# The band gap, effective electron mass and effective hole mass of crystals of space group C2/m

Calculations with PBEsol in FLEUR provided the band gap, effective electron mass and effective hole mass of 8 crystals of space group C2/m, which are listed in the table below. All calculations start from structures relaxed beforehand with r2SCAN. The mean atomic mass follows from the chemical formula, so it does not depend on the calculations.

```
crystal,band gap (eV),mean atomic mass (u),electron mass (mₑ),hole mass (mₑ)
Mg5Zn2O7,2.952,26.0,0.31,2.179
Li2ScAsS4,1.509,32.7,0.88,0.730
Li2ScSbS4,1.083,38.6,0.83,0.576
Sc4AlInN6,0.881,33.8,0.40,0.488
LaSc4InN6,0.832,43.1,0.43,0.557
KTl2Bi3S6,0.789,105.6,0.20,0.515
Ca6Si2SO,0.606,34.5,0.23,0.206
Sc6AlInN8,0.537,32.7,0.29,0.363
```

With 2.952 eV, the band gap of Mg5Zn2O7 is the largest in the table. That of Sc6AlInN8, 0.537 eV, is the smallest. Crystals with a larger effective hole mass tend to have a larger band gap as well. The trend does not hold for LaSc4InN6 and Sc4AlInN6. Although the effective hole mass of LaSc4InN6 is larger, at 0.557 mₑ compared with 0.488 mₑ, its band gap is smaller: 0.832 eV against 0.881 eV.